Substitution energy and gap between filled and empty levels of tungsten-doped crystals

The following table gives the substitution energy and gap between filled and empty levels for 8 tungsten-doped crystals. Every entry is the result of an r2SCAN calculation performed with the unnamed plane-wave code.

```
crystal   crystal structure                     defect  substitution energy (eV)  gap between filled and empty levels (eV)
SrTiO3               I4/mcm  W-doped, cell of 40 atoms                     9.054                                     0.000
MgSe            zinc blende  W-doped, cell of 54 atoms                     6.366                                     0.000
SiC                  P6_3mc  W-doped, cell of 32 atoms                     4.649                                     0.298
InAs            zinc blende  W-doped, cell of 32 atoms                     3.379                                     0.000
CoSi                  P2_13  W-doped, cell of 32 atoms                     2.422                                     0.000
ScV2AgO7                 C2  W-doped, cell of 33 atoms                     1.910                                     0.291
BaMoO4               I4_1/a  W-doped, cell of 24 atoms                    -0.683                                     4.554
MgMoO4                 C2/m  W-doped, cell of 24 atoms                    -0.686                                     4.156
```

If I take only the 4 crystals that contain oxygen, the mean gap between filled and empty levels comes to 2.250 eV. The remaining crystals give a mean of 0.074 eV. By and large, substitution energy and gap between filled and empty levels run against each other in this table. I note an exception in W-doped SiC and W-doped CoSi. Although W-doped SiC has a higher substitution energy (4.649 eV) than W-doped CoSi (2.422 eV), its gap between filled and empty levels of 0.298 eV is larger than the 0.000 eV found for W-doped CoSi.

The defect energies here assume that any atom added or removed is exchanged with its pure element. The defects themselves are neutral.